Films with (010) faces: ionisation energy, surface energy and band gap

This entry collects ionisation energy, surface energy and band gap for 10 films with (010) faces. None of the values is measured: I calculated all of them in GPAW with PBE.

```
crystal           crystal structure    film  ionisation energy (eV)  surface energy (J/m²)  band gap (eV)
GeO2(010)                      Pbcn   5.4 Å                     7.7                    1.1            1.5
KCdCl3(010)                    Pnma   4.1 Å                     7.6                    0.1            4.2
ZnGeN2(010)                  Pna2_1   6.5 Å                     5.9                    1.6            1.5
BiSeCl(010)                    Pnma   8.3 Å                     5.9                    0.2            2.1
CoP2(010)                    P2_1/c   5.5 Å                     5.2                    1.5            0.4
Cu2ICl(010)                  Pmc2_1  14.0 Å                     5.0                    0.0            1.0
Si3Ge3Sn2C2(010)                 Cm   3.8 Å                     4.8                    0.6            0.8
GaIn2Sb2As(010)                  Cm   6.7 Å                     4.8                    0.4            0.4
Al3Ga2Sb5(010)                   Cm   8.8 Å                     4.7                    0.5            0.8
ScInN2(010)                    Cmmm  11.5 Å                     3.8                    0.9            0.2
```

A higher ionisation energy mostly goes with a larger band gap in this table. Compare CoP2(010) and Si3Ge3Sn2C2(010). Although the ionisation energy of CoP2(010) (5.2 eV) is higher than that of Si3Ge3Sn2C2(010) (4.8 eV), the band gap of CoP2(010) (0.4 eV) is smaller than that of Si3Ge3Sn2C2(010) (0.8 eV).

No crystal here exceeds the ionisation energy of GeO2(010), which is 7.7 eV, and none falls below that of ScInN2(010), which is 3.8 eV. A near match in ionisation energy (7.7 eV for GeO2(010), 7.6 eV for KCdCl3(010)) does not bring a match in band gap, which is 1.5 eV and 4.2 eV respectively.